The table lists the Poisson's ratio, elastic constant C12 and Debye temperature of 11 crystals of space group I-42d. All values were calculated with PBEsol in the unnamed plane-wave code.

```
crystal,Poisson's ratio,C12 (GPa),elastic Debye temperature (K)
Ga2AsP,0.2415,54,377.7
Ga2GeTe,0.2548,38,263.9
ZnGeSb2,0.2746,39,241.5
ZnPbP2,0.2759,50,277.4
MgGeN2,0.2836,100,616.3
SnO2,0.3115,2,146.3
LiGaTe2,0.3132,20,176.7
InCuTe2,0.3197,43,199.7
Ti2GaPt2Sb,0.3295,126,304.4
AgInTe2,0.3535,39,162.0
MgGeBi2,0.3563,32,140.2
```

Of all crystals here, Ti2GaPt2Sb has the highest elastic constant C12, with 126 GPa. At the other end is SnO2, with 2 GPa. The elastic constant C12 and the Debye temperature tend to rise together. A higher elastic constant C12 usually goes with a higher Debye temperature. InCuTe2 and Ga2GeTe break the pattern. The elastic constant C12 is 43 GPa for InCuTe2 and 38 GPa for Ga2GeTe. The Debye temperature is 199.7 K for InCuTe2 and 263.9 K for Ga2GeTe, so that of InCuTe2 is lower.